Here are 8 crystals of space group P6_3mc. We calculated their formation energy, band gap and mean nearest-neighbour distance with rev-vdW-DF2, using VASP 6.6.1. One column doesn't come from the calculations: the mean atomic mass. You get that from the formula.

| crystal | formation energy (eV/atom) | mean atomic mass (u) | band gap (eV) | mean nearest-neighbour distance (Å) |
|---|---|---|---|---|
| ZrSiC2 | -0.02 | 35.83 | 0.8 | 1.98 |
| PtTeSe | -0.05 | 133.88 | 0.0 | 2.65 |
| HfSiC2 | -0.07 | 57.65 | 1.0 | 1.97 |
| TiSiC2 | -0.13 | 24.99 | 1.2 | 1.94 |
| MoN | -0.61 | 54.98 | 0.0 | 2.15 |
| LuAuSn | -0.75 | 163.55 | 0.0 | 2.83 |
| MgPbSeS | -0.92 | 85.63 | 1.3 | 2.61 |
| ZrTeSe | -1.01 | 99.27 | 0.0 | 2.78 |

Now compare the mean nearest-neighbour distance with the mean atomic mass. A larger mean nearest-neighbour distance mostly comes with a higher mean atomic mass. Here's an exception. The mean nearest-neighbour distance of ZrSiC2, 1.98 Å, is larger than the 1.97 Å of HfSiC2. Even so, the mean atomic mass of ZrSiC2 is lower: 35.83 u, where HfSiC2 has 57.65 u. Take TiSiC2 1.94 Å, ZrSiC2 1.98 Å, HfSiC2 1.97 Å. One element swaps for the next one down the group. The mean nearest-neighbour distance has no steady trend. Which crystal has the largest mean nearest-neighbour distance? That's LuAuSn, at 2.83 Å. The smallest belongs to TiSiC2, at 1.94 Å.